Here are the calculated lattice parameter a, density and density of states near the Fermi level of 7 crystals of space group P4/nmm that contain nitrogen. Method: LDA, run in GPAW.

```
crystal   a (Å)  density (g/cm³)  DOS within 0.2 eV of the Fermi level (states/eV per atom)
TaWN     3.0510           17.492                                                       0.24
RuWN     2.7838           14.910                                                       0.67
TaRuN    2.9772           14.233                                                       0.71
TaMoN    3.0446           13.566                                                       0.25
ZrTaN    3.2682           11.485                                                       0.46
TiTaN    2.9202           11.046                                                       0.48
VRuN     2.8006            9.153                                                       0.75
```

The largest lattice parameter a is found for ZrTaN (3.2682 Å), the smallest lattice parameter a for RuWN (2.7838 Å). Where the lattice parameter a is larger, the density of states near the Fermi level is usually lower. TaRuN and RuWN break the trend. With 2.9772 Å, the lattice parameter a of TaRuN is larger than the 2.7838 Å of RuWN. The density of states near the Fermi level of TaRuN is higher, though: 0.71 states/eV per atom against 0.67 states/eV per atom. The mean lattice parameter a is 2.8539 Å for the 3 crystals that contain ruthenium and 3.0710 Å for the rest. Volumes from LDA are usually slightly smaller than measured ones. Densities are therefore slightly too high.